# How crystals of four elements compare in volume per atom and density

For 8 crystals of four elements, we calculated the volume per atom and density with PET-OMAD-S, using UPET 0.3.1, and gathered the results in the table. The mean atomic mass is not a calculated result. It follows directly from each crystal's formula.

```
crystal              mean atomic mass (u)  volume per atom (Å³)  density (g/cm³)
La2BeSb2Te (P-6m2)                 109.66                  37.4             4.87
GaIn7As4P4 (Pmm2)                   81.07                  26.1             5.17
Mg4Cu4SnSb3 (P-43m)                 69.62                  19.4             5.96
ScPb2PS6 (Fm-3m)                    68.27                  20.4             5.55
Ga5SbAs2P2 (R3m)                    68.22                  22.7             4.99
BaHfO2F2 (R3m)                      64.30                  14.3             7.47
YScAl2As4 (R-3m)                    60.94                  19.9             5.07
AlGaAsP (P3m1)                      50.65                  21.5             3.91
```

No crystal in the table exceeds the density of BaHfO2F2, at 7.47 g/cm³, and none falls below that of AlGaAsP, at 3.91 g/cm³. A larger volume per atom mostly comes with a lower density. The trend does not hold for GaIn7As4P4 and AlGaAsP. With 26.1 Å³ against 21.5 Å³, GaIn7As4P4 is the one whose volume per atom is larger, but its density is higher (5.17 g/cm³ against 3.91 g/cm³). GaIn7As4P4 is the denser of the two even though each of its atoms has more room. The reason is that its atoms are heavier on average, 81.07 u against 50.65 u for AlGaAsP. Density is mean atomic mass divided by volume per atom, so the heavier atoms more than make up for the extra volume. Split the table in two. The 4 crystals that contain arsenic average 4.79 g/cm³ in density, the others 5.96 g/cm³.